For 9 crystals of space group P4/mmm, the volume per atom and density were calculated with LAK using VASP 6.6.1, and the results are collected in the table. The mean atomic mass was taken from the chemical formula and was not calculated.

```
crystal,volume per atom (Å³),mean atomic mass (u),density (g/cm³)
Ca2TeSe,30.2,72,3.943
Cs6BiSb,52.1,141,4.496
CoNiSi4,12.9,38,4.949
Sr2NbInO6,14.3,48,5.580
CaMgHf2P4,19.7,68,5.756
LaTi2BiO6,12.8,54,7.013
Ba2HfTiO6,14.0,60,7.092
Al2RuOs,13.6,86,10.516
TiTa2Mo3,17.1,116,11.284
```

Across the table, the volume per atom was generally larger for crystals whose mean atomic mass was higher. The tendency did not hold for Al2RuOs and Sr2NbInO6. Although the mean atomic mass of Al2RuOs was higher (86 u, compared with 48 u), its volume per atom came out smaller (13.6 Å³, compared with 14.3 Å³).

The tendency was also broken by TiTa2Mo3 and Ca2TeSe. At 116 u, the mean atomic mass of TiTa2Mo3 was higher than the 72 u of Ca2TeSe, but the volume per atom of TiTa2Mo3, at 17.1 Å³, was smaller than the 30.2 Å³ found for Ca2TeSe. Cs6BiSb gave the largest volume per atom of all the crystals listed (52.1 Å³), and LaTi2BiO6 gave the smallest volume per atom (12.8 Å³).